### Calculated maximum gap near the Fermi level, defect formation energy and maximum shift of a host atom for point defects in crystals that contain nitrogen

Calculations with LDA in CP2K gave the maximum gap near the Fermi level, defect formation energy and maximum shift of a host atom for 9 point defects in crystals that contain nitrogen, which are tabulated below.

| crystal | crystal structure | defect | max. gap near the Fermi level (eV) | defect formation energy (eV) | max. shift of a host atom (Å) |
|---|---|---|---|---|---|
| GaN | wurtzite | H interstitial, cell of 37 atoms | 1.86 | 2.623 | 0.440 |
| InAlN2 | Pmn2_1 | In interstitial, cell of 33 atoms | 0.96 | 7.681 | 1.325 |
| Ge2SiN4 | spinel | Si-on-Ge antisite, cell of 28 atoms | 1.71 | -2.510 | 0.069 |
| CaCN2 | R-3m | Cu interstitial, cell of 33 atoms | 1.66 | 3.469 | 0.154 |
| ZrSi2Ge2SnN8 | Pm | Si-on-Ge antisite (site 2 of 2), cell of 28 atoms | 2.27 | -2.151 | 0.097 |
| Si2GeN4 | Cc | H interstitial, cell of 29 atoms | 3.55 | 2.339 | 0.129 |
| BN | I-4m2 | B-on-N antisite, −2% biaxial strain in the (001) plane, cell of 32 atoms | 2.47 | 12.062 | 0.134 |
| ScAlN2 | R-3m | Al-on-Sc antisite, +2% biaxial strain in the (0001) plane, cell of 32 atoms | 0.61 | 2.040 | 0.082 |
| Sn3N4 | P31c | N vacancy (site 2 of 4), cell of 27 atoms | 1.04 | 2.036 | 0.098 |

The data showed a general tendency for the defect formation energy to be higher where the maximum shift of a host atom was larger. The tendency did not hold for the H interstitial in GaN compared with the B-on-N antisite in BN: with a larger maximum shift of a host atom (0.440 Å against 0.134 Å), the H interstitial in GaN had a lower defect formation energy, 2.623 eV against 12.062 eV. A mean defect formation energy of -0.774 eV was found for the 3 crystals that contain germanium, and one of 4.985 eV for the rest. Among these crystals, the defect formation energy was highest for the B-on-N antisite in BN, with 12.062 eV, and lowest for the Si-on-Ge antisite in Ge2SiN4, with -2.510 eV.